# Mean nearest-neighbour distance, formation energy and density of crystals of space group Imm2

The mean nearest-neighbour distance, formation energy and density in this table came from PBE calculations run in VASP, one for each of the 18 crystals of space group Imm2. The densities from PBE were probably slightly low, since PBE usually gives volumes slightly larger than measured.

| crystal | mean nearest-neighbour distance (Å) | formation energy (eV/atom) | density (g/cm³) |
|---|---|---|---|
| Sc2GeSeS3 | 2.5129 | −1.2847 | 3.677 |
| KNa2AuO2 | 2.2614 | −0.8169 | 4.109 |
| Na2Sb2SeS3 | 2.7623 | −0.6232 | 4.134 |
| SiGe2 | 2.4403 | 0.0179 | 4.217 |
| Al3B2Sb4As | 2.4491 | 0.1878 | 4.577 |
| Ga3SbP2 | 2.4294 | −0.2910 | 4.614 |
| Ge3SnSe2S2 | 2.5640 | −0.2416 | 4.819 |
| ZrTi2NbO8 | 1.9923 | −3.0044 | 4.842 |
| GeSb2Te3Se | 2.7997 | −0.0584 | 5.674 |
| Ca2MgPdPt | 2.8411 | −0.7723 | 5.924 |
| ZrHfCr3N5 | 2.1259 | −0.9346 | 8.016 |
| Sn2Pb4Bi2O13 | 2.1654 | −1.2567 | 8.555 |
| TiTa2IrO8 | 2.0025 | −2.3721 | 8.743 |
| HfTiMoN3 | 2.1547 | −1.2347 | 9.553 |
| CuAuSn2 | 2.6898 | −0.1059 | 9.563 |
| HfNb3N4 | 2.2111 | −1.2805 | 9.736 |
| Hf2TaNb2N5 | 2.2139 | −1.2969 | 11.815 |
| CoIr3 | 2.6657 | 0.0215 | 19.048 |

Ca2MgPdPt stood out with the largest mean nearest-neighbour distance of the set, 2.8411 Å, and ZrTi2NbO8 with the smallest mean nearest-neighbour distance, 1.9923 Å. When we lined up formation energy against mean nearest-neighbour distance, the crystals with a higher formation energy mostly had a larger mean nearest-neighbour distance too, though not in every case. An exception we marked was Al3B2Sb4As. Its formation energy of 0.1878 eV/atom was higher than the −0.7723 eV/atom of Ca2MgPdPt, but its mean nearest-neighbour distance of 2.4491 Å came out smaller than the 2.8411 Å of Ca2MgPdPt.